## Worked example with films that contain arsenic and their surface energy, ionisation energy, electron affinity and mean nearest-neighbour distance

Each row of the table below is one of 17 films that contain arsenic. The columns give the surface energy, ionisation energy, electron affinity and mean nearest-neighbour distance, which we calculated with PBE in VASP.

```
crystal,crystal structure,film,surface energy (J/m²),ionisation energy (eV),electron affinity (eV),mean nearest-neighbour distance (Å)
Al6SbAs4P(010),Cm,12.3 Å,0.7,5.17,4.30,2.451
AlGaSbAs(11-20),R3m,6.4 Å,0.5,4.92,4.74,2.532
Ga5Sb2As2P(100),Imm2,6.3 Å,0.5,4.92,4.58,2.484
RuAs4(010),P2_1/c,10.2 Å,1.1,4.77,4.69,2.443
In3Sb2As(100),I-4m2,4.6 Å,0.3,4.80,3.94,2.738
AlInAsP(11-20),R3m,6.2 Å,0.6,5.26,4.73,2.452
Al2Ga2AsP3(010),Cm,5.9 Å,0.7,5.62,4.53,2.365
Ga2In3As4P(100),Imm2,8.4 Å,0.5,4.91,4.04,2.537
Al6As5P(10-10),P31m,6.0 Å,0.7,5.49,4.46,2.434
NaMgAs(001),P4/nmm,7.2 Å,0.3,3.01,1.98,2.902
GaAs(110),zinc blende,8.2 Å,0.6,4.96,3.88,2.470
GaInAsP(11-20),P3m1,6.2 Å,0.5,5.38,4.31,2.438
Al3GaSb3As(11-20),R3m,6.5 Å,0.5,4.92,4.79,2.606
Al4GaSb4As(010),Cm,8.7 Å,0.5,4.88,4.04,2.597
Ga4CdAs4Se(11-20),R3m,4.1 Å,0.4,5.33,3.68,2.439
Al5As2P3(100),Imm2,5.9 Å,0.9,5.44,5.10,2.380
Al5As3P2(11-20),R3m,8.0 Å,0.7,5.50,4.26,2.394
```

Next we compared the ionisation energy with the mean nearest-neighbour distance. Crystals with a higher ionisation energy mostly had a smaller mean nearest-neighbour distance, though not in every case. The trend breaks for AlGaSbAs(11-20) and RuAs4(010). Although the ionisation energy of AlGaSbAs(11-20) is higher (4.92 eV, compared with 4.77 eV for RuAs4(010)), the mean nearest-neighbour distance of AlGaSbAs(11-20) is larger (2.532 Å, compared with 2.443 Å). The highest ionisation energy in the table belonged to Al2Ga2AsP3(010), with 5.62 eV, and the lowest to NaMgAs(001), with 3.01 eV.